## Crystals of four elements and their calculated effective electron mass and minimum direct gap

The entries in the table are the effective electron mass and minimum direct gap of 15 crystals of four elements, computed with PBE+D3(BJ) in GPAW. The mean atomic mass in the table is not a result of the calculations but follows directly from the chemical formula.

| crystal | structure | mean atomic mass (u) | electron mass (mₑ) | minimum direct gap (eV) |
|---|---|---|---|---|
| K2CaH2Cl2 | P4/mmm | 27.3 | 0.832 | 3.52 |
| AlBAsN | P-6m2 | 31.7 | 0.151 | 0.59 |
| CaCdH2F2 | Cmmm | 32.1 | 0.456 | 3.64 |
| Zr2SiGeO8 | Pmm2 | 34.3 | 0.358 | 1.66 |
| ZrHfGe2O8 | Pmm2 | 45.2 | 0.269 | 1.06 |
| MgCdSnO3 | P4mm | 50.6 | 0.391 | 1.30 |
| Al8Te4Se3S | P3m1 | 62.2 | 0.548 | 1.14 |
| Ga5InSe4S2 | Cm | 70.3 | 0.128 | 0.90 |
| Ga8Te2Se5S | P3m1 | 77.5 | 0.111 | 0.39 |
| YInSe2S | R3m | 78.7 | 0.611 | 1.74 |
| Y2TeSeO | R3m | 80.1 | 0.465 | 1.05 |
| Sb2IBrO2 | P4mm | 80.4 | 0.363 | 1.65 |
| ZrHfSe2S2 | P2/m | 82.0 | 0.402 | 0.58 |
| LiAuIBr | P3m1 | 102.7 | 0.199 | 0.72 |
| Bi2TeSeO | R3m | 128.1 | 0.205 | 1.14 |

- The minimum direct gap and the effective electron mass go roughly hand in hand: a larger minimum direct gap usually comes with a larger effective electron mass.
- Zr2SiGeO8 and Y2TeSeO go against this trend. Zr2SiGeO8 has the larger minimum direct gap of the two (1.66 eV against 1.05 eV), yet its effective electron mass, 0.358 mₑ, is smaller than that of Y2TeSeO, 0.465 mₑ.
- The largest effective electron mass in the table belongs to K2CaH2Cl2 (0.832 mₑ), the smallest to Ga8Te2Se5S (0.111 mₑ).